Calculations with PBEsol+DMFT in w2dynamics give the maximum instantaneous d-shell moment, quasiparticle mass enhancement, maximum lasting d-shell moment and Sommerfeld coefficient of 6 crystals of space group P2_13, collected in the table. The crystal structures were relaxed beforehand with r2SCAN. The calculations assume a paramagnet at 600 K.

```
crystal  max. instantaneous moment of a d shell (μB)  mass enhancement  max. lasting moment of a d shell (μB)  Sommerfeld coefficient γ (mJ/(K²·mol of atoms))
RhSn                                           1.144              1.10                                   0.03                                              0.7
LaRhSi                                         1.145              1.03                                   0.03                                              0.7
CoGe                                           1.360              1.37                                   0.12                                              0.8
AlNi                                           0.949              1.16                                   0.04                                              0.9
VGe                                            1.911              1.30                                   0.19                                              1.6
MoGe                                           1.772              1.14                                   0.16                                              2.0
```

In most cases, the maximum lasting d-shell moment is larger where the maximum instantaneous d-shell moment is larger. Compared with AlNi, LaRhSi has a larger maximum instantaneous d-shell moment, 1.145 μB against 0.949 μB, and nevertheless a smaller maximum lasting d-shell moment, 0.03 μB against 0.04 μB.